## Ionisation energy and band gap for sheets that contain cadmium: calculated values

The following table holds calculated values of the ionisation energy and band gap for 9 sheets that contain cadmium. The calculations were done with PBEsol in VASP 6.6.1.

```
crystal    ionisation energy (eV)  band gap (eV)
ZnCdF4                       8.74          3.864
MgCdI3Cl                     6.16          2.105
TiCdBrCl5                    7.48          1.820
CdBi2S4                      6.19          1.057
CdBi2Te4                     5.23          0.803
CdSnSb2S6                    5.66          0.764
CdBi2Se4                     5.75          0.718
CdBiSbTe4                    5.01          0.577
CdSe                         5.08          0.391
```

The band gap is largest for ZnCdF4 (3.864 eV) and smallest for CdSe (0.391 eV). Where the ionisation energy is higher, the band gap is mostly larger too. Against this tendency, CdBi2Se4 has a higher ionisation energy than CdBi2Te4 (5.75 eV against 5.23 eV) and still a smaller band gap (0.718 eV against 0.803 eV).